Crystals that contain tungsten: volume per atom and density

Entries: 15 crystals that contain tungsten. For each, volume per atom and density as calculated with PBE (VASP).

```
crystal,volume per atom (Å³),density (g/cm³)
W2MoN3 (Amm2),10.325,13.6
TaWC2 (P4/mmm),10.864,14.9
Hf2WMoN4 (P-6m2),10.909,13.2
NbW2CN2 (Pm),11.300,12.3
CrW3N4 (P3m1),11.608,11.8
KSrNbWO6 (F-43m),12.954,6.4
ZrW2N3 (P3m1),13.002,10.7
WMoO6 (Amm2),14.490,5.4
WSnC2 (P3m1),14.854,9.1
TaAl10W (P312),15.874,5.5
W5Mo3 (P2),16.036,15.6
PtWGe (Amm2),16.114,15.5
NbW6 (I4/mmm),16.401,17.3
Ta3Nb4W2Mo (Amm2),17.420,13.1
ZrHfTi2W8 (P3m1),18.023,14.1
```

- Range of density: from 5.4 g/cm³ for WMoO6 to 17.3 g/cm³ for NbW6.
- Density and volume per atom show no consistent trend here.
- For reference, density in g/cm³ equals 1.6605 times the mean atomic mass in u, divided by the volume per atom in Å³.
- Pair Hf2WMoN4/Ta3Nb4W2Mo. Density: 13.2 g/cm³/13.1 g/cm³, nearly equal. Volume per atom: 10.909 Å³/17.420 Å³, clearly apart.

Volumes from PBE tend to be slightly larger than measured ones, which makes the densities slightly too low.